Band gaps for a set of crystals of space group R3c

This table holds calculated band gaps for 18 crystals of space group R3c. The calculations used PBEsol and were run in GPAW. The mean atomic mass is not a calculated result. It follows from the formula.

```json
[
  {"crystal": "YInO3", "mean atomic mass (u)": 50.34, "band gap (eV)": 2.611},
  {"crystal": "Li3BiS3", "mean atomic mass (u)": 46.57, "band gap (eV)": 2.506},
  {"crystal": "MgSnO3", "mean atomic mass (u)": 38.20, "band gap (eV)": 2.426},
  {"crystal": "Na3SbS3", "mean atomic mass (u)": 40.99, "band gap (eV)": 2.395},
  {"crystal": "Cu3PS3", "mean atomic mass (u)": 45.40, "band gap (eV)": 0.957},
  {"crystal": "AlBiSe3", "mean atomic mass (u)": 94.58, "band gap (eV)": 0.950},
  {"crystal": "Cu3SbS3", "mean atomic mass (u)": 58.37, "band gap (eV)": 0.687},
  {"crystal": "LiSbS3", "mean atomic mass (u)": 44.98, "band gap (eV)": 0.504},
  {"crystal": "MgSiSe3", "mean atomic mass (u)": 57.86, "band gap (eV)": 0.397},
  {"crystal": "NbAgS3", "mean atomic mass (u)": 59.39, "band gap (eV)": 0.219},
  {"crystal": "MnSnO3", "mean atomic mass (u)": 44.33, "band gap (eV)": 0.000},
  {"crystal": "SrHgF3", "mean atomic mass (u)": 69.04, "band gap (eV)": 0.000},
  {"crystal": "NiSbO3", "mean atomic mass (u)": 45.69, "band gap (eV)": 0.000},
  {"crystal": "Zr3CN", "mean atomic mass (u)": 59.94, "band gap (eV)": 0.000},
  {"crystal": "TiAlO3", "mean atomic mass (u)": 24.57, "band gap (eV)": 0.000},
  {"crystal": "MnFeO3", "mean atomic mass (u)": 31.76, "band gap (eV)": 0.000},
  {"crystal": "MnBiO3", "mean atomic mass (u)": 62.38, "band gap (eV)": 0.000},
  {"crystal": "VMnO3", "mean atomic mass (u)": 30.78, "band gap (eV)": 0.000}
]
```

Li3BiS3 and NiSbO3 are close in mean atomic mass (46.57 u, 45.69 u) but not in band gap (2.506 eV, 0.000 eV). For these crystals, the mean atomic mass and the band gap appear unrelated. Mean band gap: 0.000 eV for the 4 crystals that contain manganese, 0.975 eV for the rest.